## Crystals of three elements: volume per atom and density of states near the Fermi level

For 11 crystals of three elements we give the volume per atom and density of states near the Fermi level. All values were computed with HISS using the unnamed plane-wave code.

```
crystal  structure  volume per atom (Å³)  DOS within 0.2 eV of the Fermi level (states/eV per atom)
Y3GaO        Pm-3m                20.527                                                       0.52
Ti2TaC3       Immm                10.240                                                       0.18
TaMoSi       P-62m                14.965                                                       0.23
Y3Zn2Pd     P4/mmm                22.581                                                       0.49
Hf4C3O        Cmmm                12.218                                                       0.17
InAuSe2       R-3m                22.000                                                       0.24
Y3AlO        Pm-3m                20.933                                                       0.53
TiAlCu2     P4/mmm                13.758                                                       0.36
Pt4SiGe     P4/mmm                15.742                                                       0.19
NbMoSi       P-62m                15.024                                                       0.24
HfTi2C3       Immm                10.780                                                       0.09
```

On the whole, the volume per atom is larger where the density of states near the Fermi level is higher. The tendency does not hold for TiAlCu2 and Pt4SiGe. Although TiAlCu2 has the higher density of states near the Fermi level of the two (0.36 states/eV per atom, 0.19 states/eV per atom), its volume per atom of 13.758 Å³ is smaller than the 15.742 Å³ of Pt4SiGe. The mean density of states near the Fermi level is 0.51 states/eV per atom over the 3 crystals that contain yttrium and 0.21 states/eV per atom over the remainder. The density of states near the Fermi level ranges from 0.09 states/eV per atom for HfTi2C3 to 0.53 states/eV per atom for Y3AlO.